On the density, formation energy and volume per atom of crystals of three elements

In the table that follows, 9 crystals of three elements are listed together with their density, formation energy and volume per atom, as calculated with MACE-MPA-0 in MACE. The mean atomic mass given in the table is not a result of the calculations but follows directly from the formula.

| crystal | structure | density (g/cm³) | mean atomic mass (u) | formation energy (eV/atom) | volume per atom (Å³) |
|---|---|---|---|---|---|
| CoNi2B3 | Amm2 | 7.3 | 34.8 | -0.279 | 7.90 |
| HfTaN2 | P-3m1 | 14.1 | 96.9 | -1.182 | 11.39 |
| NbAl2Ni | Heusler | 6.1 | 51.4 | -0.174 | 14.08 |
| Ta2AlC | P6_3/mmc | 11.6 | 100.2 | -0.572 | 14.38 |
| HfRuP | P-62m | 11.5 | 103.5 | -1.090 | 14.99 |
| Lu2PN | P4/mmm | 9.3 | 98.7 | -1.410 | 17.55 |
| Sn2TeS3 | Ima2 | 4.8 | 76.9 | -0.292 | 26.60 |
| GaIn3Sb4 | Pmm2 | 5.4 | 112.7 | -0.126 | 34.43 |
| RbNaSe | half-Heusler | 2.8 | 62.5 | -0.981 | 36.78 |

The values of the volume per atom extend from 7.90 Å³, obtained for CoNi2B3, up to 36.78 Å³, obtained for RbNaSe. In general, a larger volume per atom is accompanied by a lower density, although the relation is not strict.

An exception is provided by Ta2AlC and CoNi2B3. The volume per atom is larger for Ta2AlC, at 14.38 Å³ compared with 7.90 Å³, yet the density of Ta2AlC is higher, at 11.6 g/cm³ compared with 7.3 g/cm³. The higher density of Ta2AlC, which has the larger volume per atom, is explained by the mean atomic mass alone. For Ta2AlC it amounts to 100.2 u, whereas for CoNi2B3 it is 34.8 u. A further exception is provided by HfRuP and NbAl2Ni. The larger volume per atom is found for HfRuP (14.99 Å³ against 14.08 Å³), yet its density of 11.5 g/cm³ is higher than the 6.1 g/cm³ obtained for NbAl2Ni. Despite the larger volume per atom of HfRuP, its density exceeds that of NbAl2Ni. This follows wholly from the heavier atoms of HfRuP, whose mean atomic mass is 103.5 u, compared with 51.4 u for NbAl2Ni.